## Crystals of space group Pm-3m compared by mean nearest-neighbour distance, bulk modulus and density

None of the values below were measured. The mean nearest-neighbour distance, bulk modulus and density of these 14 crystals of space group Pm-3m were calculated with rev-vdW-DF2 in CP2K. The column for mean atomic mass is the exception here: it is read off the formula, not computed.

\begin{tabular}{lrrrr}
\hline
crystal & mean nearest-neighbour distance (Å) & bulk modulus (GPa) & density (g/cm³) & mean atomic mass (u) \\
\hline
Na4HF3 & 2.330 & 39.2 & 2.5 & 18.75 \\
Pb4Te3S & 3.244 & 42.0 & 7.6 & 155.46 \\
Bi & 3.299 & 44.9 & 9.7 & 208.98 \\
Pb4TeS3 & 3.109 & 47.7 & 7.3 & 131.57 \\
Sc3GaGe & 2.706 & 58.0 & 3.7 & 55.44 \\
Sc3GaSi & 2.676 & 59.6 & 3.2 & 46.54 \\
Se & 2.838 & 72.4 & 5.7 & 78.97 \\
La4Se3S & 3.025 & 76.4 & 6.2 & 103.08 \\
S & 2.588 & 85.2 & 3.1 & 32.06 \\
Sc4Se3S & 2.695 & 91.3 & 4.8 & 56.10 \\
Sc3GaC & 2.412 & 104.2 & 4.1 & 43.32 \\
Zr4Se3S & 2.706 & 118.2 & 6.6 & 79.23 \\
Ti3InC & 2.292 & 151.8 & 5.9 & 54.09 \\
Ta3InC & 2.345 & 202.8 & 13.7 & 133.94 \\
\hline
\end{tabular}

Bi tops the list for mean nearest-neighbour distance with 3.299 Å, while Ti3InC comes last with 2.292 Å. Where the mean nearest-neighbour distance is larger, the mean atomic mass is mostly higher too. Sc3GaGe and Ta3InC go against this tendency. Sc3GaGe has the larger mean nearest-neighbour distance (2.706 Å against 2.345 Å), yet its mean atomic mass is lower than that of Ta3InC: 55.44 u compared with 133.94 u.